Using GPAW at the GLLB-SC level, the effective electron mass and effective hole mass were obtained for 16 crystals of space group Cm. They are listed below. Before these calculations, the structures were relaxed with r2SCAN.

```
crystal,electron mass (mₑ),hole mass (mₑ)
ScAl3N4,0.341,2.9
Sc2Al3BN6,0.602,1.8
Cd2Bi2S4IBr,0.384,1.6
Li2AsPS6,2.667,1.3
Hf2Ti2SeS7,0.501,0.7
Mg2Zn2SeS3,0.242,0.6
Ga5InN6,0.162,0.5
Cd5HgSeS5,0.133,0.4
Zn2BeHg3S6,0.142,0.4
Zn3HgSe2S2,0.120,0.4
Ge2TeS,0.242,0.4
GaAl3As4,0.166,0.3
MgZnCd2Te4,0.122,0.3
MgCd3HgSe5,0.102,0.3
ZnCd3Te4,0.088,0.2
ZnCd3HgSe5,0.069,0.2
```

There is a general tendency for the effective electron mass to increase with the effective hole mass. Compare Zn3HgSe2S2 with GaAl3As4: the effective hole mass is 0.4 mₑ and 0.3 mₑ respectively, so Zn3HgSe2S2 has the larger effective hole mass, yet its effective electron mass is smaller (0.120 mₑ against 0.166 mₑ).